### Computed values for films that contain aluminium: density of states near the Fermi level and work function

This table covers 9 films that contain aluminium. For each, the density of states near the Fermi level and work function were computed with PW91. GPAW was used. The crystal structures were relaxed beforehand with PBEsol. This is a different method.

| crystal | crystal structure | film | DOS within 0.2 eV of the Fermi level (states/eV per atom) | work function (eV) |
|---|---|---|---|---|
| Al3Fe2(110) | – | 7 Å, Fe at the surface | 0.934 | 4.80 |
| Al2RhRu(110) | P4/mmm | 8.4 Å | 0.609 | 4.75 |
| AlB2As3(001) | – | 8 Å, B at the surface | 0.539 | 5.42 |
| AlAs(001) | – | 8 Å, Al at the surface | 0.534 | 4.80 |
| Al4Cu(110) | Immm | 9.0 Å | 0.394 | 3.95 |
| Al2Cu(010) | Cmmm | 17.4 Å | 0.340 | 4.46 |
| Y2Al3As2(001) | – | 14 Å, As at the surface | 0.337 | 3.63 |
| Li9Al4(001) | P-1 | 5.1 Å | 0.326 | 2.62 |
| AlAu2(001) | I4/mmm | 17.4 Å | 0.261 | 4.60 |

The density of states near the Fermi level ranges from 0.261 states/eV per atom for AlAu2(001) to 0.934 states/eV per atom for Al3Fe2(110). In most cases, a larger work function goes with a higher density of states near the Fermi level. Exceptions may occur. One exception is AlAu2(001) compared with Al4Cu(110): AlAu2(001) has the larger work function of the two (4.60 eV against 3.95 eV), yet its density of states near the Fermi level is lower (0.261 states/eV per atom against 0.394 states/eV per atom). Compare Al3Fe2(110) and Al2RhRu(110). Their work function is close (4.80 eV, 4.75 eV). Their density of states near the Fermi level clearly differs (0.934 states/eV per atom, 0.609 states/eV per atom).